The table below gives the change in volume per atom, maximum gap near the Fermi level and substitution energy of 12 point defects in crystals that contain chlorine, all calculated with PBEsol in VASP.

\begin{tabular}{lrrrrr}
\hline
crystal & crystal structure & defect & change in volume (\%) & max. gap near the Fermi level (eV) & substitution energy (eV) \\
\hline
K2NaCl3 & P-3m1 & Cs-doped, cell of 24 atoms & 3.199 & 4.88 & 0.2 \\
Na2HCl & R-3m & Te-doped, −0.8\% biaxial strain in the (0001) plane, cell of 28 atoms & 2.995 & 2.96 & 4.1 \\
Cs2PdCl4 & P4/mmm & In-doped, cell of 28 atoms & 2.080 & 1.40 & -0.2 \\
Mg4AsCl5 & P-62m & Br-doped, cell of 30 atoms & 1.449 & 2.42 & 0.5 \\
MgAg6Cl8 & Fm-3m & S-doped, cell of 30 atoms & 0.260 & 0.96 & 1.1 \\
Ca3AsCl3 & Pm-3m & S-doped, cell of 28 atoms & -0.102 & 1.80 & 2.1 \\
PbCl2 & Pnma & Sn-doped, cell of 24 atoms & -0.151 & 3.31 & 0.4 \\
K2SnCl6 & P2\_1/c & Na-doped, cell of 36 atoms & -0.224 & 2.91 & 0.7 \\
Cs2YAgCl6 & Fm-3m & S-doped, cell of 30 atoms & -0.334 & 3.27 & 2.8 \\
CdHClO & P6\_3mc & Ag-doped, cell of 32 atoms & -0.523 & 1.50 & 2.7 \\
Rb2SnCl6 & Fm-3m & Ba-doped, cell of 36 atoms & -1.707 & 2.17 & -1.6 \\
Cs3Sb2Cl9 & P321 & As-doped, cell of 28 atoms & -2.307 & 2.21 & 0.6 \\
\hline
\end{tabular}

Of the crystals in the table, Te-doped Na2HCl has the highest substitution energy, 4.1 eV, and Ba-doped Rb2SnCl6 the lowest substitution energy, -1.6 eV. I see no clear link between the change in volume per atom and the substitution energy here.